The table below collects the elastic constant C12, Debye temperature and elastic constant C44 for 12 crystals of space group P4/mmm. Every value comes from a PBEsol calculation carried out in the unnamed plane-wave code.

| crystal | C12 (GPa) | elastic Debye temperature (K) | C44 (GPa) |
|---|---|---|---|
| Zr4AgAu | 70.43 | 267.87 | 71.0 |
| Al6CuW | 118.33 | 301.02 | 16.0 |
| ZnNiAg2 | 121.67 | 320.76 | 78.0 |
| LaCd2Ru2B | 64.27 | 339.25 | 55.3 |
| Ca2AsH | 33.76 | 393.01 | 21.4 |
| AlCu2W | 129.47 | 402.14 | 154.7 |
| Ni5SiAs | 139.67 | 451.26 | 109.1 |
| SrFeO2 | 64.48 | 524.43 | 69.6 |
| NaLaZr2O6 | 65.88 | 529.44 | 55.7 |
| Al2NiRu | 141.18 | 558.23 | 116.5 |
| HfTaC2 | 197.93 | 574.84 | 189.9 |
| Al5Fe3 | 113.51 | 656.82 | 148.8 |

As a rule, though not without exceptions, the crystals whose elastic constant C12 is higher are also those whose elastic constant C44 is higher. An example that runs the other way is Al6CuW, whose elastic constant C12 of 118.33 GPa is higher than the 64.48 GPa of SrFeO2, while its elastic constant C44, 16.0 GPa, is lower than the 69.6 GPa found for SrFeO2. The elastic constant C44 ranges from 16.0 GPa for Al6CuW up to 189.9 GPa for HfTaC2.